The elastic constant C44, elastic constant C12 and shear modulus of 7 crystals that contain zinc were calculated with r2SCAN+D3(BJ) in the unnamed code and are tabulated below.

| crystal | C44 (GPa) | C12 (GPa) | shear modulus (GPa) |
|---|---|---|---|
| ZnI2 (P4_2/nmc) | 8.07 | 1.32 | 8.6 |
| Zn3CdTe4 (P-43m) | 28.93 | 40.26 | 21.4 |
| Zn3CdSe4 (P-43m) | 34.24 | 53.82 | 24.7 |
| Zn3CdS4 (P-43m) | 40.37 | 64.56 | 28.7 |
| ZnGaIn3CdO8 (R3m) | 51.75 | 129.13 | 56.2 |
| Sc2ZnO4 (spinel) | 95.87 | 127.28 | 80.3 |
| ZnSiN2 (P-6m2) | 133.33 | 223.98 | 76.6 |

A higher shear modulus tends to go with a higher elastic constant C44. Although the shear modulus of Sc2ZnO4 is higher than that of ZnSiN2 (80.3 GPa against 76.6 GPa), its elastic constant C44 is lower (95.87 GPa against 133.33 GPa).